### Crystals of space group C2/m that contain copper: degree of spin polarisation near the Fermi level and net spin moment per atom

Calculations with PBEsol, performed in GPAW 26.7.0, provide the degree of spin polarisation near the Fermi level and net spin moment per atom of the 10 crystals of space group C2/m that contain copper tabulated below. The column for mean atomic mass requires no calculation, since it is determined by the chemical formula.

| crystal | mean atomic mass (u) | degree of spin polarisation (%) | net moment per atom (μB) |
|---|---|---|---|
| Co5Cu | 59.70 | 67 | 1.32 |
| Mn2Cu3 | 60.10 | 20 | 1.26 |
| CoNiCu | 60.39 | 64 | 0.73 |
| Co2Cu2Ag | 70.57 | 66 | 0.66 |
| Co2CuRu | 70.62 | 11 | 0.64 |
| CrCo2CuO4 | 37.18 | 16 | 0.53 |
| Ni2Cu2Ru | 69.11 | 20 | 0.37 |
| CoCu5 | 62.78 | 59 | 0.23 |
| CuSnO3 | 46.05 | 100 | 0.20 |
| Ni2Cu3 | 61.60 | 20 | 0.05 |

Comparing the columns for net spin moment per atom and degree of spin polarisation near the Fermi level reveals no consistent trend. The crystals Co5Cu and Ni2Cu3 mark the two ends of the range in net spin moment per atom, with 1.32 μB and 0.05 μB, respectively.